Computed formation energy and mean nearest-neighbour distance across crystals of space group P6_3/mmc

Calculations with r2SCAN in VASP gave the formation energy and mean nearest-neighbour distance of 11 crystals of space group P6_3/mmc, which are listed here.

```
crystal   formation energy (eV/atom)  mean nearest-neighbour distance (Å)
GaInO3                         −2.00                               1.9922
Ti2Al3C4                       −0.59                               2.0396
Zr4Al3C6                       −0.81                               2.1686
YN                             −1.92                               2.3204
CoIrSi                         −0.31                               2.3947
Zr2TiN                         −0.95                               2.4762
HfRe2                          −0.46                               2.7274
AgAu2                           0.01                               2.7388
InAg2                          −0.01                               2.8047
CaCuBi                         −0.58                               2.8714
KS                             −0.32                               3.1470
```

Of the crystals listed, AgAu2 has the highest formation energy (0.01 eV/atom) and GaInO3 the lowest formation energy (−2.00 eV/atom). As a rule, though with exceptions, the crystals with a larger mean nearest-neighbour distance also have a higher formation energy. The tendency does not hold for CaCuBi and CoIrSi. Although CaCuBi has the larger mean nearest-neighbour distance, 2.8714 Å compared with 2.3947 Å, its formation energy of −0.58 eV/atom is lower than the −0.31 eV/atom of CoIrSi.